Computed effective electron mass, minimum direct gap and effective hole mass for crystals that contain aluminium

The table lists the effective electron mass, minimum direct gap and effective hole mass of 11 crystals that contain aluminium, calculated with LDA in GPAW 26.7.0. The structures were not relaxed with the method used here but with PBE+D3(BJ).

<table>
<tr><th>crystal</th><th>structure</th><th>electron mass (mₑ)</th><th>minimum direct gap (eV)</th><th>hole mass (mₑ)</th></tr>
<tr><td>AlGa2InSe4</td><td>P3m1</td><td>0.1</td><td>0.67</td><td>0.23</td></tr>
<tr><td>AlGa4In3S8</td><td>P3m1</td><td>0.2</td><td>0.99</td><td>0.34</td></tr>
<tr><td>LiAlBr4</td><td>Cmmm</td><td>0.3</td><td>2.11</td><td>1.06</td></tr>
<tr><td>YAlO3</td><td>P3m1</td><td>0.4</td><td>3.00</td><td>1.30</td></tr>
<tr><td>AlHO2</td><td>Cmc2_1</td><td>0.4</td><td>5.29</td><td>1.20</td></tr>
<tr><td>Al2SeS</td><td>P-6m2</td><td>0.5</td><td>2.21</td><td>0.48</td></tr>
<tr><td>AlB3P2N2</td><td>Pmm2</td><td>0.5</td><td>1.14</td><td>0.34</td></tr>
<tr><td>Al2Ga5InS8</td><td>P3m1</td><td>0.6</td><td>1.26</td><td>0.48</td></tr>
<tr><td>Al3Ga5S8</td><td>P3m1</td><td>0.6</td><td>1.78</td><td>0.48</td></tr>
<tr><td>AlGaB2N4</td><td>P-6m2</td><td>0.7</td><td>2.54</td><td>0.54</td></tr>
<tr><td>AlGaBN3</td><td>P6_3mc</td><td>0.8</td><td>1.85</td><td>0.52</td></tr>
</table>

The values of minimum direct gap span from 5.29 eV for AlHO2 down to 0.67 eV for AlGa2InSe4. In general, the minimum direct gap is larger where the effective hole mass is larger.

AlGaBN3 and Al2SeS are one exception to this tendency: AlGaBN3 has the larger effective hole mass (0.52 mₑ against 0.48 mₑ), yet its minimum direct gap is smaller (1.85 eV against 2.21 eV). For the 3 crystals that contain indium, the mean minimum direct gap is 0.97 eV, against 2.49 eV for the rest.